# Crystals of space group Cm compared by minimum direct gaps

The 8 crystals of space group Cm in this table are compared by minimum direct gaps. The calculations used PBEsol0 and were run in the unnamed plane-wave code. The structures were not relaxed with the method used here but were obtained earlier with r2SCAN. The mean atomic mass follows from the formula of each crystal and therefore does not depend on the calculations.

| crystal | mean atomic mass (u) | minimum direct gap (eV) |
|---|---|---|
| LuAlGa2O6 | 43.7 | 5.02 |
| ScAlGa2O6 | 30.7 | 5.54 |
| La5ScO9 | 58.9 | 5.99 |
| La5YO9 | 61.8 | 6.10 |
| AlGaIn2Sb4 | 101.7 | 1.25 |
| ScAlGa4N6 | 36.2 | 4.30 |
| AlGa2InO6 | 37.7 | 4.50 |
| La5LuO9 | 67.6 | 6.11 |

The minimum direct gap is largest for La5LuO9 (6.11 eV) and smallest for AlGaIn2Sb4 (1.25 eV). Knowing the minimum direct gap of a crystal in this table does not allow a useful estimate of its mean atomic mass. The 3 crystals that contain lanthanum have a mean minimum direct gap of 6.07 eV. For the others the mean is 4.12 eV. Calculations of this kind do not show whether all of these crystals can be made. Some of them exist only on paper.